### Calculated linear thermal expansion coefficient at 300 K, elastic constant C44 and shear modulus of crystals that contain phosphorus

Please find below the linear thermal expansion coefficient at 300 K, elastic constant C44 and shear modulus of 8 crystals that contain phosphorus, which I calculated with PBEsol in VASP 6.6.1.

| crystal | linear thermal expansion at 300 K (×10⁻⁶/K) | C44 (GPa) | shear modulus (GPa) |
|---|---|---|---|
| AlIn4P5 (I-4m2) | 3.44 | 46 | 34.64 |
| Al3Sb2P (I-4m2) | 3.70 | 41 | 32.49 |
| In3BP4 (P-43m) | 4.93 | 53 | 40.82 |
| Ga4PN3 (P-43m) | 5.11 | 109 | 81.56 |
| Rh2P (antifluorite) | 7.12 | 56 | 96.30 |
| ZrP (rock salt) | 8.37 | 47 | 79.93 |
| CaRu2P2 (I4/mmm) | 10.97 | 76 | 91.16 |
| LiCu2P2 (I4/mmm) | 16.36 | 43 | 40.19 |

The elastic constant C44 ranges from 41 GPa for Al3Sb2P to 109 GPa for Ga4PN3. Crystals with a higher shear modulus tend, on the whole, to have a higher elastic constant C44 as well. An exception can be seen in Rh2P, whose shear modulus (96.30 GPa) is higher than that of Ga4PN3 (81.56 GPa), while its elastic constant C44 (56 GPa) is lower than that of Ga4PN3 (109 GPa).